**Results for crystals of space group C2/m, volume per atom and formation energy**

The table below lists the volume per atom and formation energy of 9 crystals of space group C2/m, all calculated with PBEsol in VASP.

```
crystal     volume per atom (Å³)  formation energy (eV/atom)
YSc2GaN4                  11.645                      −1.458
ZrTa2C3                   11.475                      −0.778
MgCuS2                    16.893                      −0.731
TaNb4P5                   15.922                      −0.666
Pt6Si3Ge                  15.159                      −0.639
MoP2                      14.308                      −0.608
Co2NiPtSi8                13.389                      −0.553
Ge3Sn2Se5                 23.418                      −0.310
Na6ZnSn2                  27.523                      −0.160
```

The formation energy spans from −1.458 eV/atom for YSc2GaN4 up to −0.160 eV/atom for Na6ZnSn2. As a rough rule in this table, the volume per atom is larger for crystals whose formation energy is higher, although not every pair follows it. This does not hold for Co2NiPtSi8 and MgCuS2: the formation energy of Co2NiPtSi8 is higher (−0.553 eV/atom compared with −0.731 eV/atom), but its volume per atom is smaller, 13.389 Å³ against 16.893 Å³.